## Crystals that contain tantalum and their calculated effective hole mass and mean nearest-neighbour distance

Calculated values of the effective hole mass and mean nearest-neighbour distance for 6 crystals that contain tantalum are summarized below. The calculations used PBE as implemented in GPAW 26.7.0.

| crystal | structure | hole mass (mₑ) | mean nearest-neighbour distance (Å) |
|---|---|---|---|
| Na2TaSbO6 | P2_1/c | 2.97 | 2.0727 |
| Ta2O5 | Cmmm | 2.28 | 1.9508 |
| Ta2ZnO6 | P4_2/mnm | 1.96 | 2.0099 |
| Ba2ScTaO6 | P4/mmm | 1.63 | 2.2037 |
| TaNbSe5 | Cm | 1.14 | 2.4016 |
| TaNbN2 | C2 | 0.23 | 2.2176 |

Of all entries, TaNbSe5 shows the largest mean nearest-neighbour distance and Ta2O5 the smallest, at 2.4016 Å and 1.9508 Å respectively. Crystals with a larger effective hole mass tend to have a smaller mean nearest-neighbour distance, although the trend is not strict. An example that departs from the trend is Na2TaSbO6. Its effective hole mass of 2.97 mₑ lies above the 2.28 mₑ of Ta2O5, yet its mean nearest-neighbour distance is larger: 2.0727 Å against 1.9508 Å.